Here we collect 11 crystals that contain aluminium and list their band gap, mean nearest-neighbour distance and density. All values were calculated with MS2, using GPAW 26.7.0. Not every crystal in this list is necessarily one that can be made. Calculations like these do not decide that, and some of the crystals exist only on paper.

```
crystal,structure,band gap (eV),mean nearest-neighbour distance (Å),density (g/cm³)
AlSb,wurtzite,1.445,2.6663,4.22
AlCuPd2,P4/mmm,0.000,2.6246,9.35
LiAlGe,half-Heusler,0.232,2.5877,3.32
Zr3Al3NiCu2,P-62m,0.000,2.5659,6.19
Al3InAs4,P-43m,1.813,2.4864,4.27
AlSiP,P3m1,1.473,2.3349,2.33
BaAlGeH,P3m1,0.909,2.1499,4.63
LiAlC,half-Heusler,1.035,2.1214,2.59
SrAlGeH,P3m1,0.934,2.1201,4.03
ScAl2InN4,P4mm,0.918,2.0158,5.43
AlN,zinc blende,3.633,1.8958,3.24
```

In most cases, going to a crystal with a higher density brings a smaller band gap. The tendency does not hold everywhere. Take Al3InAs4 and LiAlGe: Al3InAs4 has the higher density, 4.27 g/cm³ against 3.32 g/cm³, but its band gap of 1.813 eV is larger than the 0.232 eV of LiAlGe. The same thing happens for AlN and AlSiP. Although AlN has the higher density of the two (3.24 g/cm³ compared with 2.33 g/cm³), its band gap (3.633 eV) is larger than that of AlSiP (1.473 eV).